### Volume per atom, minimum direct gap and density of crystals of three elements

The table below gives the volume per atom, minimum direct gap and density of 19 crystals of three elements. All values were obtained from HSE06 calculations carried out in the unnamed code.

| crystal | volume per atom (Å³) | minimum direct gap (eV) | density (g/cm³) |
|---|---|---|---|
| MgCdS2 (P3m1) | 24.09 | 3.0 | 3.5 |
| Mg2CdSe3 (Cc) | 27.20 | 2.8 | 4.0 |
| CaNiO2 (Cmcm) | 12.55 | 3.6 | 4.3 |
| MgCdS2 (P4/mmm) | 19.09 | 2.5 | 4.4 |
| BaNiF6 (R-3m) | 13.76 | 4.2 | 4.7 |
| Ag3AsS4 (Pmn2_1) | 23.05 | 1.7 | 4.7 |
| ScCuTe2 (I-42d) | 30.83 | 2.1 | 4.9 |
| Zn3CdSe4 (Cm) | 24.57 | 2.0 | 5.3 |
| Nb6PbO16 (Amm2) | 12.87 | 3.6 | 5.7 |
| HfTi3O8 (Immm) | 10.86 | 3.8 | 5.7 |
| Ba4SrO5 (I4/m) | 20.34 | 3.5 | 5.9 |
| CdHgS2 (Pna2_1) | 25.74 | 1.3 | 6.1 |
| ZnHgSe2 (Pna2_1) | 26.09 | 1.0 | 6.7 |
| CdGeO3 (R-3) | 11.31 | 3.5 | 6.8 |
| HfSiO4 (I4_1/amd) | 10.79 | 7.6 | 6.9 |
| CdSnO3 (R-3) | 12.99 | 2.9 | 7.1 |
| Cd2SiO4 (I4/mmm) | 10.41 | 3.7 | 7.2 |
| Bi2SO2 (Pnnm) | 17.90 | 2.1 | 8.9 |
| LuAuO2 (P6_3/mmc) | 15.79 | 3.6 | 10.6 |

The largest volume per atom in the table is that of ScCuTe2 (30.83 Å³), and the smallest is that of Cd2SiO4 (10.41 Å³). Crystals with a larger volume per atom generally have a smaller minimum direct gap. The comparison of Mg2CdSe3 with Ag3AsS4 runs counter to this trend. Although Mg2CdSe3 has the larger volume per atom of the two (27.20 Å³ against 23.05 Å³), its minimum direct gap is larger (2.8 eV against 1.7 eV). Separating the table into the 10 crystals that contain oxygen and the others gives mean volumes per atom of 13.58 Å³ and 23.82 Å³ respectively.